For 19 crystals that contain fluorine, I give the volume per atom and effective electron mass below. These are calculated values, obtained with PBEsol as implemented in GPAW.

\begin{tabular}{lrrr}
\hline
crystal & structure & volume per atom (Å³) & electron mass (mₑ) \\
\hline
NaZnF3 & Pnma & 11.716 & 0.48 \\
YOF & R-3m & 12.752 & 1.32 \\
CrF2 & P2\_1/c & 12.960 & 2.47 \\
Al2InF9 & P-3m1 & 13.680 & 0.60 \\
CsRbMg2F6 & P4/mmm & 14.022 & 0.45 \\
Na6S2ClO8F & Fm-3m & 14.207 & 0.54 \\
ZnSn2F6 & Immm & 14.836 & 0.56 \\
RbMnF3 & cubic perovskite & 15.239 & 0.47 \\
Sr2Cu2SeOF2 & P4mm & 15.491 & 0.27 \\
KNaMnF4 & I4mm & 15.493 & 0.55 \\
CaHgF4 & Cmmm & 16.276 & 0.58 \\
AuAsF4 & Cmmm & 16.357 & 0.65 \\
SnF2 & P2\_12\_12\_1 & 17.522 & 0.66 \\
NaSbF6 & Fm-3m & 18.355 & 0.88 \\
Cs2GeF6 & Fm-3m & 19.863 & 0.64 \\
Cs4SnPb3F12 & Im-3m & 21.833 & 0.39 \\
SrCdBiF & P4/nmm & 23.835 & 0.07 \\
RbIF2 & R-3m & 24.385 & 1.41 \\
Ba2IBrF2 & P2\_1/m & 26.436 & 0.48 \\
\hline
\end{tabular}

I find the largest volume per atom for Ba2IBrF2 (26.436 Å³) and the smallest for NaZnF3 (11.716 Å³). Across this table, knowing the volume per atom says little about the effective electron mass. For YOF and CrF2, a near match in volume per atom (12.752 Å³, 12.960 Å³) comes with a clear gap in effective electron mass (1.32 mₑ, 2.47 mₑ). I cannot tell from these calculations whether all the crystals listed can be made. Some of them exist only on paper.